**Computed effective electron mass and energy above the bulk for a set of sheets that contain tellurium**

For each of 7 sheets that contain tellurium, we calculated the effective electron mass and energy above the bulk with r2SCAN+D3(BJ), using VASP 6.6.1, and the results are collected in the table below.

```
crystal,form,electron mass (mₑ),energy above the bulk (J/m²)
CdMoTeO6,single layer,1.064,0.561
GaTeCl,single layer,0.309,0.244
GaTe,3 layers,0.264,0.263
In4TeSeS2,single layer,0.229,0.229
BiSb3Te2Se4,2 layers,0.140,0.328
Bi2Sb2Te5S,2 layers,0.114,0.315
Bi3SbTe6,2 layers,0.103,0.321
```

In this table the energy above the bulk and the effective electron mass show no clear relation to each other. If we separate out the 3 crystals that contain antimony, their effective electron mass averages 0.119 mₑ, against 0.467 mₑ for the others.